We calculated the density and volume per atom of 15 crystals of space group Pmm2. The method was LDA. The calculations ran in CP2K. Unlike the other values, the mean atomic mass is fixed by the formula.

| crystal | density (g/cm³) | mean atomic mass (u) | volume per atom (Å³) |
|---|---|---|---|
| In4SbAs3 | 5.8 | 101 | 29.1 |
| Ga4BiSb3 | 6.2 | 107 | 28.5 |
| Ga5InSb5As | 5.7 | 96 | 27.8 |
| Al3GaSb4 | 4.9 | 80 | 27.2 |
| In4As3P | 5.5 | 89 | 26.9 |
| TiSiTe2 | 5.7 | 83 | 24.0 |
| ZnHgSeS | 6.8 | 94 | 23.1 |
| ZrMoPI | 7.0 | 86 | 20.6 |
| Al5GaP6 | 2.7 | 33 | 20.0 |
| TiSiSe2 | 5.1 | 58 | 19.1 |
| ScGaTe2H2 | 5.9 | 62 | 17.4 |
| Si2GeC | 3.9 | 35 | 15.0 |
| Sc2GaInN4 | 6.3 | 41 | 10.9 |
| Si3GeC4 | 3.9 | 26 | 10.8 |
| B7SbN8 | 3.3 | 19 | 9.7 |

The mean atomic mass and the volume per atom tend to rise together. There may be exceptions. The tendency does not hold for ZnHgSeS and Al3GaSb4. The mean atomic mass of ZnHgSeS is 94 u, that of Al3GaSb4 is 80 u. The volume per atom of ZnHgSeS is 23.1 Å³, that of Al3GaSb4 is 27.2 Å³, so it is smaller for ZnHgSeS. Split the table into two groups. The 3 crystals that contain arsenic have a mean volume per atom of 27.9 Å³. The rest have a mean of 18.9 Å³.